The band gap, density, bulk modulus and volume per atom of crystals of two elements

We calculated the band gap, density, bulk modulus and volume per atom for 8 crystals of two elements with revPBE+D3(BJ) in Quantum ESPRESSO 7.5. The results are given in the table.

```
crystal    structure  band gap (eV)  density (g/cm³)  bulk modulus (GPa)  volume per atom (Å³)
ZnCl2       P4_2/nmc           3.93              3.2                  21                23.524
MgTe     zinc blende           2.75              3.9                  39                32.283
HgTe     zinc blende           0.00              7.8                  41                34.813
HgSe     zinc blende           0.00              8.0                  49                29.150
ZnTe     zinc blende           1.48              5.8                  51                27.745
BaO        rock salt           2.18              5.9                  70                21.469
CaO        rock salt           3.75              3.4                 111                13.646
MgO        rock salt           5.01              3.6                 160                 9.234
```

On the whole, the volume per atom was smaller where the bulk modulus was higher. For HgTe compared with ZnCl2, the tendency was reversed. The bulk modulus was 41 GPa against 21 GPa, while the volume per atom was 34.813 Å³ against 23.524 Å³, so HgTe had the higher bulk modulus and still the larger volume per atom.